Comparison of minimum direct gaps across crystals that contain titanium

Calculations with PBEsol in FLEUR gave the minimum direct gaps of the 15 crystals that contain titanium shown below. The structures used here are those obtained by relaxation with PBE. Unlike the other columns, the mean atomic mass requires no calculation, only the formula.

| crystal | structure | minimum direct gap (eV) | mean atomic mass (u) |
|---|---|---|---|
| Hf3TiO8 | I-42m | 3.48 | 59.28 |
| TiO2 | Fd-3m | 3.22 | 26.62 |
| CdTiO3 | R-3 | 2.90 | 41.65 |
| HfTiO4 | P-42_1m | 2.41 | 48.39 |
| LaTiAlSnO6 | F-43m | 2.13 | 42.85 |
| ZrHfTi2O8 | C2/m | 2.11 | 41.12 |
| SrCaTi2O6 | P4/mmm | 2.07 | 31.94 |
| BaTiO3 | cubic perovskite | 1.84 | 46.64 |
| TiO2 | rutile | 1.81 | 26.62 |
| Ti2SnPb3O9 | P4/mmm | 1.75 | 65.34 |
| HfTi2SnO8 | Imm2 | 1.74 | 43.41 |
| ZrTi2SnO8 | Imm2 | 1.73 | 36.14 |
| PbTiO3 | cubic perovskite | 1.62 | 60.61 |
| TiSiC2 | P3m1 | 0.92 | 24.99 |
| Sr2TiPbO6 | P4/mmm | 0.76 | 52.63 |

Within this set, the mean atomic mass does not follow the minimum direct gap in any recognizable way. At the two ends of the range in minimum direct gap stand Hf3TiO8, with 3.48 eV, and Sr2TiPbO6, with 0.76 eV.